**Elastic constant C33 and minimum optical phonon frequency of crystals of space group P4/mmm**

Below, 10 crystals of space group P4/mmm are listed together with their elastic constant C33 and minimum optical phonon frequency. All values were obtained from calculations with PBEsol in Quantum ESPRESSO.

| crystal | C33 (GPa) | min. optical phonon at Γ (cm⁻¹) |
|---|---|---|
| TiAl2Ru3 | 370.6 | 121.44 |
| TiTa3C4 | 701.0 | 115.44 |
| TaW2Mo | 489.7 | 150.47 |
| TaNbMo2 | 418.1 | 119.88 |
| CsN3 | 51.9 | 91.85 |
| NiCu2Hg | 210.3 | 105.62 |
| K2NiCl4 | 26.8 | 82.38 |
| NaLiBr2 | 50.4 | 47.04 |
| HfTa3C4 | 692.6 | 114.83 |
| YHF2 | 96.5 | 78.10 |

Among the crystals listed, TaW2Mo has the highest minimum optical phonon frequency, at 150.47 cm⁻¹, and NaLiBr2 the lowest, at 47.04 cm⁻¹. A higher elastic constant C33 is in general accompanied by a higher minimum optical phonon frequency. An exception is formed by HfTa3C4 and TiAl2Ru3: HfTa3C4 has the higher elastic constant C33 (692.6 GPa against 370.6 GPa), yet its minimum optical phonon frequency is lower (114.83 cm⁻¹ against 121.44 cm⁻¹). A similar exception is presented by TiTa3C4 in comparison with TaW2Mo. Although a higher elastic constant C33 is computed for TiTa3C4 (701.0 GPa, against 489.7 GPa for TaW2Mo), a minimum optical phonon frequency of 115.44 cm⁻¹ is obtained, which is lower than the value of 150.47 cm⁻¹ for TaW2Mo. For the 4 crystals that contain tantalum, the mean minimum optical phonon frequency amounts to 125.16 cm⁻¹. For all others it is 87.74 cm⁻¹.